Computed density of states near the Fermi level and outward shift of the neighbours of selected point defects in crystals that contain aluminium

For each of 8 point defects in crystals that contain aluminium, the table records the density of states near the Fermi level and outward shift of the neighbours as calculated with r2SCAN in VASP.

| crystal | crystal structure | defect | DOS within 0.4 eV of the Fermi level (states/eV per atom) | mean outward shift of neighbours (Å) |
|---|---|---|---|---|
| AlPt | P2_13 | Al-on-Pt antisite, cell of 32 atoms | 0.16 | 0.1 |
| AlAgRhRu | F-43m | Al-on-Ru antisite, cell of 32 atoms | 0.89 | 0.0 |
| Nb3Al | Pm-3n | Nb vacancy, cell of 31 atoms | 1.07 | 0.0 |
| Nb6AlGa | Pm-3 | Nb vacancy, cell of 31 atoms | 1.06 | 0.0 |
| Al4CuRu | P4/mmm | Cu-on-Ru antisite, cell of 24 atoms | 0.41 | 0.0 |
| ScAl3 | Cu3Au type | Al vacancy, cell of 31 atoms | 0.33 | 0.0 |
| TiAlCo4 | F-43m | Al vacancy, cell of 23 atoms | 0.93 | 0.0 |
| Al3InC3 | P-6m2 | Al-on-In antisite, cell of 28 atoms | 0.17 | −0.2 |

Across the table, the outward shift of the neighbours does not follow the density of states near the Fermi level in any evident way.